A survey of point defects in crystals that contain oxygen: computed maximum gap near the Fermi level and maximum atomic spin moment

Calculations with VASP at the PBEsol level supply the maximum gap near the Fermi level and maximum atomic spin moment of the 11 point defects in crystals that contain oxygen assembled in the table.

| crystal | crystal structure | defect | max. gap near the Fermi level (eV) | max. spin moment of an atom (μB) |
|---|---|---|---|---|
| Li2MgMn3O8 | R-3m | Li vacancy, cell of 27 atoms | 0.589 | 2.718 |
| CdMoSiO6 | P312 | O vacancy, cell of 26 atoms | 1.952 | 0.722 |
| AlGaIn2O6 | R3 | In vacancy (site 2 of 2), cell of 39 atoms | 1.850 | 0.387 |
| SrTiO3 | cubic perovskite | H interstitial, cell of 41 atoms | 1.041 | 0.303 |
| MgZnO2 | Pmn2_1 | Ag-doped, +1% biaxial strain in the (001) plane, cell of 32 atoms | 1.255 | 0.300 |
| NbGaO4 | C2/m | Sn-doped, cell of 36 atoms | 3.463 | 0.269 |
| Si2SnO6 | C2 | Sb-doped, cell of 36 atoms | 1.695 | 0.220 |
| GeO2 | P4_12_12 | H-doped, cell of 24 atoms | 2.162 | 0.220 |
| LiNbO3 | R-3 | Nb interstitial, cell of 41 atoms | 1.914 | 0.218 |
| SiO2 | P4_12_12 | 25% B | 5.513 | 0.192 |
| Al2SiO5 | P-1 | Al-on-Si antisite (site 1 of 2), cell of 32 atoms | 5.486 | 0.181 |

The data suggest that the maximum gap near the Fermi level is generally smaller in crystals whose maximum atomic spin moment is larger. One pair that goes against it is the O vacancy in CdMoSiO6 and Ag-doped MgZnO2. Although the O vacancy in CdMoSiO6 has the larger maximum atomic spin moment, 0.722 μB compared with 0.300 μB, its maximum gap near the Fermi level of 1.952 eV is larger than the 1.255 eV of Ag-doped MgZnO2.